### Sheets that contain sulfur: ionisation energy, electron affinity and band gap

Using PBE+D3(BJ) as implemented in CP2K, the ionisation energy, electron affinity and band gap were calculated for 8 sheets that contain sulfur. The results are shown below.

```json
[
  {"crystal": "Ga2SeS", "form": "2 layers", "ionisation energy (eV)": 5.6, "electron affinity (eV)": 3.91, "band gap (eV)": 1.7},
  {"crystal": "GaS", "form": "2 layers", "ionisation energy (eV)": 5.9, "electron affinity (eV)": 3.82, "band gap (eV)": 2.1},
  {"crystal": "GeSnS4", "form": "2 layers", "ionisation energy (eV)": 6.6, "electron affinity (eV)": 5.70, "band gap (eV)": 0.9},
  {"crystal": "Sn2Se3S", "form": "single layer", "ionisation energy (eV)": 6.0, "electron affinity (eV)": 5.26, "band gap (eV)": 0.7},
  {"crystal": "In2S3", "form": "parallel, S over a deeper S", "ionisation energy (eV)": 6.8, "electron affinity (eV)": 5.99, "band gap (eV)": 0.8},
  {"crystal": "Bi2S2O", "form": "2 layers", "ionisation energy (eV)": 5.2, "electron affinity (eV)": 4.51, "band gap (eV)": 0.7},
  {"crystal": "Sb2S3", "form": "single layer", "ionisation energy (eV)": 6.1, "electron affinity (eV)": 4.76, "band gap (eV)": 1.4},
  {"crystal": "InS", "form": "turned 180°, S over In", "ionisation energy (eV)": 6.2, "electron affinity (eV)": 4.84, "band gap (eV)": 1.4}
]
```

In this set, no crystal has an ionisation energy above that of In2S3 (6.8 eV), and none has one below that of Bi2S2O (5.2 eV). On the whole, a larger electron affinity goes with a higher ionisation energy in this table. Check Bi2S2O and GaS for yourself. Bi2S2O has the larger electron affinity (4.51 eV, against 3.82 eV for GaS), yet its ionisation energy (5.2 eV) is lower than that of GaS (5.9 eV).